Data set: crystals of three elements and their band gaps

The band gaps of 6 crystals of three elements are given below. These values come from calculations with LDA in GPAW. All crystal structures had been optimized with PBE before the calculations. Note on the mass column: it comes from the formula alone, not from the calculations.

```
crystal    structure  mean atomic mass (u)  band gap (eV)
Co2NiRu3      P4/mmm                    80           0.00
Al3Ga2As5       Imm2                    60           0.90
Sc3GaN4         Pmm2                    33           0.98
CdSnO3           R32                    56           0.25
HfSi2N4        I-42d                    42           2.85
BaAsP         P6/mmm                    81           0.00
```

There is a general trend between the mean atomic mass and the band gap. It is not strict, but a higher mean atomic mass mostly means a smaller band gap. An example against the trend is Al3Ga2As5 compared with CdSnO3. With 60 u against 56 u, Al3Ga2As5 has the higher mean atomic mass. Its band gap, however, is larger: 0.90 eV against 0.25 eV.